## Minimum direct gap, maximum zone-centre phonon frequency without LO shift and effective electron mass of crystals that contain nitrogen

The table lists the minimum direct gap, maximum zone-centre phonon frequency without LO shift and effective electron mass of 12 crystals that contain nitrogen, calculated with r2SCAN in the unnamed plane-wave code.

```
crystal    structure  minimum direct gap (eV)  max. phonon at Γ, no LO shift (cm⁻¹)  electron mass (mₑ)
Mg2ZnC3N6       C2/m                    3.714                                  2120                0.95
Al4GaN5         R-3m                    4.900                                   858                0.44
Zr2SN2      P6_3/mmc                    1.973                                   647                0.43
BN          wurtzite                    8.989                                  1145                0.41
Y5GaN6         P-6m2                    1.377                                   748                0.39
Si3N4          Fd-3m                    4.054                                   981                0.38
HfZnGa2N4      I-42m                    3.058                                   741                0.36
YScAl2N4      P4/mmm                    0.840                                   781                0.35
Hf3Sn3N8         P-6                    1.581                                   805                0.32
Sc5InN6         P2/m                    0.913                                   653                0.32
AlIn2B3N6       P31m                    2.441                                  1105                0.31
Sc4AlN5       I4/mmm                    0.464                                   792                0.25
```

Of all entries, Mg2ZnC3N6 has the largest effective electron mass, at 0.95 mₑ, and Sc4AlN5 the smallest, at 0.25 mₑ. The tendency is clear but not strict: a larger minimum direct gap usually means a larger effective electron mass. BN and Mg2ZnC3N6 do not fit. The minimum direct gap is larger for BN (8.989 eV against 3.714 eV), while the effective electron mass of BN is smaller (0.41 mₑ against 0.95 mₑ).